This table holds calculated volume per atom and density for 6 crystals of space group P4/mmm that contain oxygen. The method was optB88-vdW+U, and the program VASP 6.6.1.

| crystal | volume per atom (Å³) | density (g/cm³) |
|---|---|---|
| Ba2HfPbO6 | 15.479 | 8.11 |
| KSrZr2O6 | 14.589 | 4.61 |
| KSrHf2O6 | 14.186 | 6.79 |
| Sr2NbSnO6 | 13.856 | 5.79 |
| KSrNb2O6 | 13.101 | 5.18 |
| KSrTi2O6 | 12.382 | 4.27 |

The volume per atom ranges from 12.382 Å³ for KSrTi2O6 to 15.479 Å³ for Ba2HfPbO6. A larger volume per atom mostly goes together with a higher density in this table.

Against the tendency, KSrZr2O6 shows a larger volume per atom than Sr2NbSnO6 (14.589 Å³ against 13.856 Å³) together with a lower density (4.61 g/cm³ against 5.79 g/cm³). The relation used throughout is that density is the mean atomic mass, in u, divided by the volume per atom, in Å³, times 1.6605 for a result in g/cm³.